# Computed net spin moment per atom, mean nearest-neighbour distance and density of states near the Fermi level for crystals of space group Cm

Below are 7 crystals of space group Cm. The net spin moment per atom, mean nearest-neighbour distance and density of states near the Fermi level shown for them are PBE results from VASP.

| crystal | net moment per atom (μB) | mean nearest-neighbour distance (Å) | DOS within 0.2 eV of the Fermi level (states/eV per atom) |
|---|---|---|---|
| Co4NiRh | 1.35 | 2.476 | 1.011 |
| FeNi | 1.63 | 2.491 | 0.793 |
| Cd2FeAgTe4 | 0.51 | 2.702 | 0.565 |
| Fe2CoNi | 1.85 | 2.481 | 0.899 |
| AlCoNi | 0.25 | 2.426 | 0.910 |
| MnFeAs2O6 | 0.83 | 1.861 | 0.318 |
| Co2RhRu | 0.77 | 2.545 | 1.300 |

Fe2CoNi has the largest net spin moment per atom here, 1.85 μB. AlCoNi has the smallest, 0.25 μB. For these crystals, the density of states near the Fermi level and the net spin moment per atom show no clear link. Take Fe2CoNi and AlCoNi. The density of states near the Fermi level barely differs, 0.899 states/eV per atom versus 0.910 states/eV per atom. The net spin moment per atom does differ, 1.85 μB versus 0.25 μB. Group the crystals. The 4 that contain nickel have a mean net spin moment per atom of 1.27 μB. The remaining ones have a mean of 0.70 μB.